Density and effective electron mass of crystals that contain silicon

We look at 10 crystals that contain silicon. The table gives their density and effective electron mass. The values were calculated in VASP 6.6.1 with PBE. A volume from PBE is usually slightly larger than the measured one. This makes the density slightly too low.

| crystal | structure | density (g/cm³) | electron mass (mₑ) |
|---|---|---|---|
| SnSiO4 | Pnc2 | 5.638 | 0.26 |
| Si2GeSnS8 | P3 | 2.186 | 0.28 |
| Mg2SiGeN4 | P2_1 | 3.731 | 0.30 |
| Al2SiO5 | Pnnm | 3.050 | 0.43 |
| SiGeSnTe6 | Cc | 5.409 | 0.49 |
| HfSi2GeO8 | Pm | 6.281 | 0.52 |
| ZrSiO4 | Imm2 | 2.087 | 0.68 |
| NaAlSi2N4 | I-4 | 3.174 | 0.76 |
| SrSiGe2S5 | Cm | 3.395 | 1.49 |
| ZrHfSi2O8 | Pm | 5.679 | 1.91 |

HfSi2GeO8 has the highest density in the table, 6.281 g/cm³. The lowest density belongs to ZrSiO4, with 2.087 g/cm³. Sort the crystals by effective electron mass. The density then rises and falls without a clear trend.